Table of density, band gap and volume per atom for crystals of space group Cm that contain phosphorus

We now look at 6 crystals of space group Cm that contain phosphorus. Their density, band gap and volume per atom, as given below, come from PBEsol+D3 calculations carried out in GPAW 26.7.0. The mean atomic mass is simply worked out from the formula, so it is not a result of the calculations.

<table>
<tr><th>crystal</th><th>mean atomic mass (u)</th><th>density (g/cm³)</th><th>band gap (eV)</th><th>volume per atom (Å³)</th></tr>
<tr><td>GaBP2</td><td>35.62</td><td>3.9</td><td>0.8</td><td>15.358</td></tr>
<tr><td>Ga2AsP</td><td>61.34</td><td>4.8</td><td>0.9</td><td>21.436</td></tr>
<tr><td>Ga3AsP2</td><td>57.67</td><td>4.5</td><td>1.0</td><td>21.055</td></tr>
<tr><td>AlGa3As2P2</td><td>55.99</td><td>4.3</td><td>1.3</td><td>21.421</td></tr>
<tr><td>AlGa2P3</td><td>43.23</td><td>3.5</td><td>1.4</td><td>20.301</td></tr>
<tr><td>Al3AsP2</td><td>36.30</td><td>2.9</td><td>1.6</td><td>21.016</td></tr>
</table>

The largest volume per atom in the table belongs to Ga2AsP (21.436 Å³). The smallest volume per atom belongs to GaBP2 (15.358 Å³). There is a general tendency for the mean atomic mass to be higher in crystals whose volume per atom is larger. An exception appears with AlGa3As2P2 and Ga3AsP2. The mean atomic mass of AlGa3As2P2 is lower (55.99 u, against 57.67 u for Ga3AsP2), even though AlGa3As2P2 has the larger volume per atom (21.421 Å³, against 21.055 Å³).

We should remember that PBEsol+D3 tends to give band gaps below the measured values.